The table below lists the ionisation energy and minimum direct gap of 6 films that contain carbon, all calculated with RPBE in GPAW 26.7.0. Before the calculations, the structures were relaxed with a different method, PBE.

| crystal | crystal structure | film | ionisation energy (eV) | minimum direct gap (eV) |
|---|---|---|---|---|
| SiCO4(110) | C222_1 | 13.5 Å | 8.056 | 3.13 |
| Li2CO3(001) | C2/c | 5.8 Å | 5.798 | 4.92 |
| SiC(10-10) | wurtzite | 5.4 Å, H-capped | 4.997 | 3.52 |
| SiSnC2(11-20) | P6_3mc | 6.7 Å | 4.739 | 0.73 |
| Si2GeC(11-20) | P3m1 | 3.5 Å | 4.655 | 0.66 |
| TiSiC2(11-20) | P3m1 | 8.1 Å | 4.189 | 1.01 |

- The highest ionisation energy in the table belongs to SiCO4(110), at 8.056 eV, while TiSiC2(11-20) has the lowest, at 4.189 eV.
- There is a general tendency for the ionisation energy to be higher where the minimum direct gap is larger.
- A counterexample is Li2CO3(001), whose minimum direct gap (4.92 eV) is larger than that of SiCO4(110) (3.13 eV) but whose ionisation energy (5.798 eV) is lower than the value for SiCO4(110) (8.056 eV).